This table holds calculated elastic constant C13, elastic constant C11 and volume per atom for 11 crystals of space group R3m. The calculations used PET-OMat-S and were run in UPET. The mean atomic mass is fixed by the formula of each crystal, so it is not an output of the calculations.

```
crystal	mean atomic mass (u)	C13 (GPa)	C11 (GPa)	volume per atom (Å³)
InCu2BiSb2	116	43.90	76.0	24.240
YAlAsP	55	37.15	77.3	26.816
LiSbTe2	96	10.25	32.3	37.038
Zr3HfCN3	63	149.07	419.3	12.271
HfNbW2C3	96	162.64	462.5	12.383
Al5NiPt	56	87.58	140.5	14.947
ZrVWC2	70	146.19	393.0	12.291
Ta4Nb3C7	78	212.42	516.8	11.315
Ga3InSb4	101	19.56	73.4	31.650
Al3Ga4As7	63	28.98	121.5	23.690
Al2NiAg	55	69.28	146.9	15.001
```

Where the elastic constant C13 is higher, the elastic constant C11 is mostly higher too. Against this trend, InCu2BiSb2 has an elastic constant C11 of 76.0 GPa, which is lower than the 121.5 GPa of Al3Ga4As7, although its elastic constant C13 of 43.90 GPa is higher than the 28.98 GPa of Al3Ga4As7. Averaged over the 4 crystals that contain carbon, the elastic constant C13 is 167.58 GPa. For the rest it is 42.39 GPa. Of the crystals in the table, Ta4Nb3C7 has the highest elastic constant C13, at 212.42 GPa, and LiSbTe2 has the lowest elastic constant C13, at 10.25 GPa.